The table below lists the mean nearest-neighbour distance, lattice parameter b and lattice parameter c of 6 crystals of space group Cmmm that contain bromine, all of which I calculated with r2SCAN in GPAW 26.7.0.

\begin{tabular}{lrrr}
\hline
crystal & mean nearest-neighbour distance (Å) & b (Å) & c (Å) \\
\hline
K2PbPBr & 2.98 & 10.0910 & 5.354 \\
Na2PbPBr & 2.82 & 8.7235 & 5.327 \\
Rb2PbPBr & 3.04 & 10.7968 & 5.379 \\
CsAsBr4 & 2.79 & 10.9962 & 4.094 \\
Ag2PbPBr & 2.59 & 7.5541 & 5.886 \\
Cs2PbPBr & 3.12 & 11.7241 & 5.407 \\
\hline
\end{tabular}

The mean nearest-neighbour distance ranges from 2.59 Å for Ag2PbPBr to 3.12 Å for Cs2PbPBr. I see a general tendency for the mean nearest-neighbour distance to be larger in crystals whose lattice parameter b is larger. The mean nearest-neighbour distance of CsAsBr4 is smaller than that of K2PbPBr (2.79 Å against 2.98 Å), even though CsAsBr4 has the larger lattice parameter b (10.9962 Å against 10.0910 Å). In the series Na2PbPBr 2.82 Å, K2PbPBr 2.98 Å, Rb2PbPBr 3.04 Å, Cs2PbPBr 3.12 Å a single element is replaced by the next one down its group each time, and each replacement raises the mean nearest-neighbour distance.